### Crystals that contain oxygen: mean nearest-neighbour distance, formation energy and density

Calculated mean nearest-neighbour distance, formation energy and density of 12 crystals that contain oxygen (SevenNet-0, SevenNet). Unlike the other columns, the mean atomic mass is taken from the formula.

\begin{tabular}{lrrrr}
\hline
crystal & mean nearest-neighbour distance (Å) & mean atomic mass (u) & formation energy (eV/atom) & density (g/cm³) \\
\hline
Ti3SiO8 (R-3) & 1.8553 & 24.97 & -2.7703 & 4.6 \\
CaHfO3 (cubic perovskite) & 2.2220 & 53.31 & -3.2827 & 6.4 \\
SrHfO3 (Pnma) & 2.1843 & 62.82 & -3.4320 & 7.5 \\
TiSO5 (Pnma) & 1.5688 & 22.85 & -2.0953 & 2.7 \\
CsKINO8 (I-4m2) & 1.8067 & 36.74 & -0.5376 & 3.2 \\
ZrHf2Si4SnO16 (P-4m2) & 1.7243 & 38.97 & -2.9194 & 5.8 \\
LuInO3 (P6\_3/mmc) & 2.1563 & 67.56 & -2.6148 & 8.0 \\
SiGe3N4O2 (P1) & 1.7445 & 33.40 & -0.8659 & 4.0 \\
BaSrRuSnO6 (I-4) & 2.1755 & 54.07 & -1.9590 & 6.5 \\
CO2 (C2/c) & 1.3814 & 14.67 & -0.8108 & 3.1 \\
RbLaZr2O6 (Amm2) & 2.2131 & 50.28 & -3.1557 & 5.6 \\
ScTaSn2O6 (P4/mmm) & 2.1510 & 55.93 & -2.2627 & 6.8 \\
\hline
\end{tabular}

Where the mean nearest-neighbour distance is larger, the formation energy is mostly lower. BaSrRuSnO6 is an exception: its mean nearest-neighbour distance is larger than that of ZrHf2Si4SnO16 (2.1755 Å against 1.7243 Å), yet its formation energy is higher (-1.9590 eV/atom against -2.9194 eV/atom). For the 3 crystals that contain hafnium, the formation energy averages -3.2114 eV/atom. The remaining crystals average -1.8969 eV/atom.